**Crystals of space group P4/nmm that contain germanium: minimum optical phonon frequency and lattice parameter c**

This table holds minimum optical phonon frequency and lattice parameter c for 14 crystals of space group P4/nmm that contain germanium, all calculated in VASP 6.6.1 at the PBEsol level.

```
crystal  min. optical phonon at Γ (cm⁻¹)   c (Å)
MoSiGe                             154.5  8.0232
TiVGe                              124.9  7.0032
WSiGe                              124.7  8.0240
ZrTiGe                             105.6  7.3818
Mg2Ge                              102.6  6.9553
ZrCoGe2                             99.0  8.7999
HfTiGe                              98.1  7.2780
NiRuGe                              93.1  6.1193
HfGeSe                              88.8  8.1473
ZrPtGe2                             79.5  9.0837
Cu2Ge                               78.0  5.9654
HfGeTe                              77.4  8.4048
NiIrGe                              67.3  6.0912
PdIrGe                              35.7  6.2716
```

MoSiGe has the highest minimum optical phonon frequency, 154.5 cm⁻¹. PdIrGe has the lowest, 35.7 cm⁻¹. Lattice parameter c and minimum optical phonon frequency show no clear relation in this table. With lattice parameter c of 8.0232 Å and 8.1473 Å, MoSiGe and HfGeSe are near twins in that respect. In minimum optical phonon frequency they differ: 154.5 cm⁻¹ and 88.8 cm⁻¹.